**Computed densities of states near the Fermi level for a set of crystals of four elements**

This entry collects densities of states near the Fermi level for 7 crystals of four elements. The values come from PBE calculations carried out in CP2K. Before these calculations, the structures had been relaxed using r2SCAN. No calculation is needed for the mean atomic mass, which is determined by the formula.

```json
[
  {"crystal": "InCu3AgBi (P-6m2)", "mean atomic mass (u)": 103.7, "DOS within 0.2 eV of the Fermi level (states/eV per atom)": 0.32},
  {"crystal": "HfNbPb2O6 (P4/mmm)", "mean atomic mass (u)": 78.2, "DOS within 0.2 eV of the Fermi level (states/eV per atom)": 0.38},
  {"crystal": "ZrHfNb2Si4 (Pmm2)", "mean atomic mass (u)": 71.0, "DOS within 0.2 eV of the Fermi level (states/eV per atom)": 0.44},
  {"crystal": "Zr3NbGe2C2 (Cmm2)", "mean atomic mass (u)": 67.0, "DOS within 0.2 eV of the Fermi level (states/eV per atom)": 0.57},
  {"crystal": "HfNbVN3 (I4mm)", "mean atomic mass (u)": 60.7, "DOS within 0.2 eV of the Fermi level (states/eV per atom)": 0.54},
  {"crystal": "HfTi2V2Si3 (Pmmm)", "mean atomic mass (u)": 57.5, "DOS within 0.2 eV of the Fermi level (states/eV per atom)": 0.77},
  {"crystal": "Ti2MoCN2 (I4mm)", "mean atomic mass (u)": 38.6, "DOS within 0.2 eV of the Fermi level (states/eV per atom)": 0.44}
]
```

HfTi2V2Si3 has the highest density of states near the Fermi level in the table, at 0.77 states/eV per atom, while InCu3AgBi has the lowest, at 0.32 states/eV per atom. There is a broad tendency for the mean atomic mass to fall as the density of states near the Fermi level rises, with some exceptions. Zr3NbGe2C2 does not follow this pattern: its density of states near the Fermi level is higher than that of Ti2MoCN2 (0.57 states/eV per atom against 0.44 states/eV per atom), yet its mean atomic mass is higher (67.0 u against 38.6 u).